## Calculated work function, mean nearest-neighbour distance and density of states near the Fermi level of films that contain aluminium

The table below lists the work function, mean nearest-neighbour distance and density of states near the Fermi level of 14 films that contain aluminium, as calculated with PBEsol in GPAW.

```
crystal            crystal structure                     film  work function (eV)  mean nearest-neighbour distance (Å)  DOS within 0.2 eV of the Fermi level (states/eV per atom)
AlB2(10-11)                        –  12 Å, Al at the surface                 4.6                               1.9064                                                       0.11
AlGa2Pt2(0001)                     –  10 Å, Al at the surface                 4.2                               2.5663                                                       0.19
Li3Al2(10-11)                   R-3m                   11.1 Å                 3.3                               2.7257                                                       0.30
Li9Al4(001)                     C2/m                   10.3 Å                 2.9                               2.6982                                                       0.31
AlAu(001)                       Pnma                   12.5 Å                 4.4                               2.5775                                                       0.33
Al6Cu(100)                      C2/m                   11.2 Å                 4.2                               2.6548                                                       0.40
AlAg(10-10)                     R-3m                    4.2 Å                 4.5                               2.6578                                                       0.40
CaLiAl4Si4(11-20)                  –   8 Å, Li at the surface                 4.8                               2.5584                                                       0.42
SrAl2Ga2(010)                   Imm2                    8.9 Å                 3.8                               2.7500                                                       0.44
Al3Sn(100)                    I4/mmm                    8.5 Å                 4.3                               2.8935                                                       0.50
TiAl2(010)                      Pmmn                    7.5 Å                 4.1                               2.7500                                                       0.80
VAlFeCo(110)                   F-43m                    8.0 Å                 4.8                               2.3577                                                       0.81
Mn2AlW(110)                  Heusler                    8.3 Å                 4.9                               2.4876                                                       0.84
TiAl(11-20)                  WC type                    7.1 Å                 3.5                               2.7235                                                       0.91
```

Looking at the work function column, Mn2AlW(110) stands at the top with 4.9 eV, whereas Li9Al4(001), at 2.9 eV, has the smallest work function of the table. Comparing the columns shows that a smaller mean nearest-neighbour distance mostly accompanies a larger work function, even if the pattern has exceptions. The comparison between Al3Sn(100) and Li9Al4(001) departs from this pattern, since Al3Sn(100) has the larger work function, 4.3 eV against 2.9 eV, while its mean nearest-neighbour distance is larger, 2.8935 Å against 2.6982 Å. A mean work function of 3.7 eV is found for the 3 crystals that contain lithium, and one of 4.3 eV for the remaining crystals.